Band gap, density and mean nearest-neighbour distance of crystals that contain oxygen

For 14 crystals that contain oxygen, the band gap, density and mean nearest-neighbour distance were calculated with HSE06 using the unnamed code, and the results are given below. The mean atomic mass required no calculation. It was determined from the formula of each crystal.

```
crystal,structure,band gap (eV),density (g/cm³),mean atomic mass (u),mean nearest-neighbour distance (Å)
Bi2SO2,I4/mmm,1.6,9.1,96,2.48
Hf4C3O,R-3m,0.0,12.8,96,2.26
CrWPO,P4/nmm,0.0,7.2,71,2.21
BaSrCuO3,Pmmn,0.0,5.9,56,2.16
ZrTiO2,P321,0.0,6.2,43,2.09
BaPd4O8,R-3m,0.0,5.5,53,2.07
AlInAu2O4,R-3m,1.1,9.7,75,2.05
Ge3Se4O2,P1,2.2,4.4,63,2.04
SrTiO3,R-3,5.4,4.6,37,1.99
TiSnO4,P2_12_12_1,4.4,5.5,38,1.94
Ta2O5,Cmmm,3.7,7.6,63,1.93
Cu8SeO3,F-43m,2.1,5.6,53,1.91
MoO3,P4/ncc,1.4,4.3,36,1.78
Zr2SiGeO8,I-4m2,6.5,5.0,34,1.76
```

Band gap and mean nearest-neighbour distance tended to move in opposite directions: where the band gap was larger, the mean nearest-neighbour distance was mostly smaller. Bi2SO2 was an exception when compared with BaPd4O8. Its band gap was larger, 1.6 eV against 0.0 eV, and yet its mean nearest-neighbour distance was larger, 2.48 Å against 2.07 Å.